### Point defects in crystals that contain titanium: density of states near the Fermi level and substitution energy

The table below gives calculated density of states near the Fermi level and substitution energy for 12 point defects in crystals that contain titanium, obtained with r2SCAN as implemented in the unnamed plane-wave code.

```
crystal        crystal structure                                                               defect  DOS within 0.4 eV of the Fermi level (states/eV per atom)  substitution energy (eV)
Ti2AlC                  P6_3/mmc                                            O-doped, cell of 32 atoms                                                      0.391                    -3.521
Ti5Al2C3                    R-3m                                           Ge-doped, cell of 40 atoms                                                      0.315                    -0.512
Ti2Al2NiCu2Ir              P-4m2                                           Zn-doped, cell of 32 atoms                                                      0.517                     0.114
Ti2Sn                   P6_3/mmc                                           Nb-doped, cell of 36 atoms                                                      0.801                     0.161
Ti2GaN                  P6_3/mmc                                           Al-doped, cell of 32 atoms                                                      0.415                     0.178
TiAl                      P4/mmm                                           Ta-doped, cell of 32 atoms                                                      0.781                     0.243
TiSi                        Cmmm                                           Sc-doped, cell of 32 atoms                                                      0.553                     0.300
Ti2Cu                     I4/mmm                                           Ta-doped, cell of 27 atoms                                                      0.738                     0.395
Ti2InC                  P6_3/mmc                                           Mg-doped, cell of 32 atoms                                                      0.383                     0.810
Ti5Si3                  P6_3/mcm                                           Sb-doped, cell of 48 atoms                                                      0.659                     0.895
TiS                      WC type                                            W-doped, cell of 36 atoms                                                      0.344                     3.072
TiN                       I4/mmm  S-doped, +0.75% biaxial strain in the (001) plane, cell of 32 atoms                                                      0.404                     3.180
```

The substitution energy of a crystal here gives little indication of its density of states near the Fermi level. Defect energies are given for neutral defects, with atoms exchanged with the pure elements.